# Crystals that contain calcium and their density, density of states near the Fermi level and mean nearest-neighbour distance

This section reports the density, density of states near the Fermi level and mean nearest-neighbour distance of 15 crystals that contain calcium. The values were computed at the WC level using SIESTA. Unlike the other columns, the mean atomic mass comes from the formula alone. These calculations say nothing about whether every crystal listed can be made. Some of the crystals exist only on paper.

```
crystal             density (g/cm³)  mean atomic mass (u)  DOS within 0.2 eV of the Fermi level (states/eV per atom)  mean nearest-neighbour distance (Å)
CaAl2C2 (P2/m)                  2.7                  23.6                                                       0.27                                 2.09
BaCaCu2O4 (Amm2)                5.3                  46.1                                                       0.18                                 2.04
CaLi2 (Imma)                    1.1                  18.0                                                       0.67                                 3.05
Ca3In (Fm-3m)                   3.1                  58.8                                                       0.67                                 3.43
CaFeO2 (P4/mmm)                 4.6                  32.0                                                       0.42                                 2.05
CaSn (Cmcm)                     4.5                  79.4                                                       0.48                                 3.08
CaCdO2 (P4/mmm)                 5.3                  46.1                                                       0.09                                 2.26
Ca2LaGeP (P4mm)                 3.4                  64.5                                                       0.33                                 2.79
CaZn2Cu3 (Cmmm)                 6.5                  60.2                                                       0.43                                 2.58
CaTl (CsCl type)                7.1                 122.2                                                       0.49                                 3.33
Ca2NbSnO6 (I4/m)                5.0                  38.8                                                       0.19                                 2.10
CaBe2Ge2 (P4/nmm)               4.3                  40.7                                                       0.16                                 2.47
CaNb2PbO6 (P4/mmm)              6.8                  52.9                                                       0.32                                 2.16
BaCa (CsCl type)                3.1                  88.7                                                       1.49                                 3.94
CaZn2 (Imma)                    4.7                  56.9                                                       0.50                                 2.75
```

The density of states near the Fermi level ranges from 0.09 states/eV per atom for CaCdO2 to 1.49 states/eV per atom for BaCa. Crystals with a higher density of states near the Fermi level tend to have a larger mean nearest-neighbour distance as well. CaFeO2 and CaBe2Ge2 run against this tendency. CaFeO2 has the higher density of states near the Fermi level (0.42 states/eV per atom against 0.16 states/eV per atom), yet its mean nearest-neighbour distance is smaller (2.05 Å against 2.47 Å). Among the 5 entries that contain oxygen, the mean density of states near the Fermi level is 0.24 states/eV per atom. Among the other entries, it is 0.55 states/eV per atom.